### Computed elastic constant C11, elastic constant C44 and elastic constant C12 for crystals that contain zirconium

Using MACE at the MACE-MPA-0 level, I obtained the elastic constant C11, elastic constant C44 and elastic constant C12 of 12 crystals that contain zirconium, as listed below.

```
crystal     structure  C11 (GPa)  C44 (GPa)  C12 (GPa)
ZrRuMo4N6        P3m1      450.8        133        200
Zr5As3C2         R-3m      270.2        115         81
Ba3Zr2TiO9     P4/mmm      281.5         85         90
ZrAlCu2       Heusler      185.5         78        109
ZrAlNi2      P6_3/mmc      246.6         65        107
Zr2NiPtSn2        R3m      214.6         59         99
ZrMoN2         P4/mmm      395.7         57        290
LuZrHf2         P-6m2      138.6         41         65
Mg7Zr           Fm-3m       52.3         38         37
ZrNbPb2O6        P4mm      197.7         21         75
ZrSiC2           P3m1      205.2         13        113
ZrNbMo2       Heusler      340.5          4        139
```

In most cases, the crystal with the higher elastic constant C11 also has the higher elastic constant C12. One counterexample is Zr5As3C2 compared with ZrAlCu2. Its elastic constant C11 is higher (270.2 GPa versus 185.5 GPa), while its elastic constant C12 is lower (81 GPa versus 109 GPa). Among these crystals, the elastic constant C12 of ZrMoN2 is highest, at 290 GPa, while that of Mg7Zr is lowest, at 37 GPa. I average the elastic constant C12 separately: 210 GPa for the 3 crystals that contain molybdenum, and 86 GPa for the rest.